Calculations with SevenNet-0+D3(BJ) in SevenNet provide the Debye temperature and minimum optical phonon frequency of the 10 crystals of space group R3 that contain oxygen shown in the table below.

```
crystal    elastic Debye temperature (K)  min. optical phonon at Γ (cm⁻¹)
Mg2SiGeO6                            753                            230.8
Al3InO6                              699                            168.7
MgZnSi2O6                            731                            154.7
Mg2HfGeO6                            531                            143.4
AlGaIn2O6                            504                            130.2
MgZnSn2O6                            447                            124.5
ScGa2BiO6                            437                            122.6
Sc3BiO6                              460                            115.7
LaGa2BiO6                            412                            102.7
LiTa2AuO6                            252                             37.6
```

The table shows a broad tendency for the Debye temperature to follow the minimum optical phonon frequency: where the minimum optical phonon frequency is higher, the Debye temperature is usually higher too. One departure concerns Al3InO6 and MgZnSi2O6. With a minimum optical phonon frequency of 168.7 cm⁻¹, Al3InO6 exceeds MgZnSi2O6 (154.7 cm⁻¹), while its Debye temperature, at 699 K, is lower than that of MgZnSi2O6, at 731 K. A mean Debye temperature of 616 K is found for the 4 crystals that contain magnesium, as against 461 K for the rest of the table. Calculations such as these do not indicate whether all of the crystals can be made. Certain of them exist solely on paper.